**Minimum direct gaps of crystals of space group P-4m2**

The table lists the minimum direct gaps of 9 crystals of space group P-4m2, calculated with G0W0@PBE in VASP. Relaxation of the structures was done first, with r2SCAN. Unlike the other columns, the mean atomic mass needs no calculation beyond the formula.

```
crystal     minimum direct gap (eV)  mean atomic mass (u)
AlBN2                          4.59                 16.45
GaAl3N4                        4.72                 25.84
HfSiO4                         4.26                 45.10
HfGeO4                         2.52                 52.52
Al2Ga2As3P                     1.86                 56.14
GaBAs2                         1.23                 57.59
HfSnO4                         3.41                 60.20
CdZnS2                         2.30                 60.48
ZnPbS2                         2.14                 84.17
```

The largest minimum direct gap in the table belongs to GaAl3N4 (4.72 eV), the smallest to GaBAs2 (1.23 eV). Crystals with a larger minimum direct gap mostly have a lower mean atomic mass. HfSnO4 and Al2Ga2As3P do not fit. The minimum direct gap is larger for HfSnO4 (3.41 eV against 1.86 eV), while the mean atomic mass of HfSnO4 is higher (60.20 u against 56.14 u). The trend fails for CdZnS2 and GaBAs2 as well: although CdZnS2 has the larger minimum direct gap of the two (2.30 eV, compared with 1.23 eV for GaBAs2), its mean atomic mass of 60.48 u is higher than the 57.59 u of GaBAs2. Replacing one element by the next one down its group does not change the minimum direct gap in one direction: HfSiO4 4.26 eV, HfGeO4 2.52 eV, HfSnO4 3.41 eV.